# Crystals of space group I-4: density, elastic constant C33 and elastic constant C13

Listed are 10 crystals of space group I-4 with their density, elastic constant C33 and elastic constant C13, as calculated with LDA in GPAW.

| crystal | density (g/cm³) | C33 (GPa) | C13 (GPa) |
|---|---|---|---|
| AlInCdSe4 | 5.3 | 56 | 30.3 |
| BPSe4 | 4.6 | 56 | 34.1 |
| Al2CdSe4 | 4.7 | 59 | 34.9 |
| HgAl2Se4 | 5.5 | 59 | 34.6 |
| MgZnCdHgTe4 | 6.1 | 61 | 39.9 |
| MgZnCd2Te4 | 5.5 | 61 | 39.9 |
| ZnGaInSe4 | 5.6 | 62 | 32.1 |
| ZnAl2Se4 | 4.5 | 71 | 37.2 |
| GaCu2BSe4 | 5.9 | 128 | 74.5 |
| Mg2SiSnN4 | 4.4 | 198 | 139.6 |

Elastic constant C13 and density are not clearly related in these crystals. MgZnCdHgTe4 has the highest density in the table, at 6.1 g/cm³, and Mg2SiSnN4 the lowest, at 4.4 g/cm³.